Comparison of Poisson's ratio, minimum direct gap and elastic constant C12 across crystals that contain oxygen

Listed below are the Poisson's ratio, minimum direct gap and elastic constant C12 of 13 crystals that contain oxygen. None of the values is taken from experiment: each was calculated with r2SCAN+D3(BJ)-ATM, with the unnamed plane-wave code used for the runs.

```
crystal             Poisson's ratio  minimum direct gap (eV)  C12 (GPa)
Ba2NbAlO6 (P4/mmm)             0.23                     1.13     111.16
SnO2 (rutile)                  0.30                     1.82     179.81
KBa4P3O (I4/mcm)               0.25                     1.64      15.43
HfO2 (rutile)                  0.30                     4.55     203.69
SiO2 (rutile)                  0.21                     6.60     211.17
GeO2 (rutile)                  0.26                     2.58     192.69
SnSiO4 (F-43m)                 0.40                     3.78     109.64
TiSiO4 (F-43m)                 0.40                     4.81     110.37
KBa4Bi3O (I4/mcm)              0.23                     1.15      11.53
KLaHf2O6 (P4/mmm)              0.27                     4.20      73.87
La2YAl3O9 (P-3m1)              0.23                     4.04     121.17
Ba2TaAlO6 (P4/mmm)             0.22                     1.73     111.84
ScAlO3 (R3c)                   0.26                     5.40     185.16
```

For SiO2 0.21, GeO2 0.26, SnO2 0.30, the Poisson's ratio is seen to rise with each step down the group of the element that is varied. For the crystals listed here, the Poisson's ratio cannot be predicted from the minimum direct gap in any clear way. For the 3 crystals that contain silicon, the Poisson's ratio averages 0.34. The remaining crystals average 0.26.